## Minimum direct gaps for crystals of space group Pnma that contain oxygen

Calculations with PBEsol in Quantum ESPRESSO supplied the minimum direct gaps shown here for 8 crystals of space group Pnma that contain oxygen. Values of mean atomic mass follow from the formula alone.

```
crystal	minimum direct gap (eV)	mean atomic mass (u)
Li3PO4	5.9	14.5
ZnSnO3	1.3	46.4
CaCO3	4.8	20.0
SrHgO2	0.5	80.1
BaCO3	4.4	39.5
KSbO3	0.2	41.8
In2SnO5	1.0	53.5
SrCO3	4.4	29.5
```

Among all entries, Li3PO4 shows the largest minimum direct gap (5.9 eV) and KSbO3 the smallest (0.2 eV). Across the table, mean atomic mass mostly falls as minimum direct gap increases, so a larger minimum direct gap tends to mean a lower mean atomic mass. In2SnO5 and KSbO3 run against this tendency: In2SnO5 has the larger minimum direct gap of the two (1.0 eV against 0.2 eV), yet its mean atomic mass is higher (53.5 u against 41.8 u). Crystals that contain carbon, 3 in all, reach a mean minimum direct gap of 4.5 eV. The remaining ones come to 1.8 eV.